Listed in the table are the minimum optical phonon frequency, elastic constant C13 and Young's modulus of 11 crystals of space group P3m1, computed with PET-MAD-S 1.6 using the UPET code.

| crystal | min. optical phonon at Γ (cm⁻¹) | C13 (GPa) | Young's modulus (GPa) |
|---|---|---|---|
| TiMoCN | 183 | 134.2 | 380.95 |
| TaNbMoP3 | 127 | 122.4 | 285.43 |
| Ti3TaAl2N2 | 88 | 93.7 | 275.39 |
| Ga2InB3N6 | 59 | 107.2 | 176.05 |
| AuPdSnSb | 55 | 61.6 | 45.13 |
| Na3Li3Sb2 | 43 | 1.6 | 27.45 |
| Cd2PI | 33 | 9.6 | 24.36 |
| Si3Ge9Sn4 | 24 | 30.7 | 79.23 |
| MgHg5Se3S3 | 16 | 36.2 | 38.42 |
| MgZn5Hg2Te8 | 15 | 24.9 | 49.42 |
| Zn2Hg4Te3S3 | 15 | 35.7 | 41.17 |

As a rule, though not without exceptions, the crystals whose minimum optical phonon frequency is higher also have a higher elastic constant C13. Look at Na3Li3Sb2 and Zn2Hg4Te3S3 to see that the rule is not strict: Na3Li3Sb2 has a higher minimum optical phonon frequency (43 cm⁻¹ against 15 cm⁻¹), but a lower elastic constant C13 (1.6 GPa against 35.7 GPa). If we separate out the 3 crystals that contain nitrogen, their minimum optical phonon frequency averages 110 cm⁻¹, against 41 cm⁻¹ for the others. Whether all of these crystals can be made is not something these calculations can answer. Some of them exist only on paper.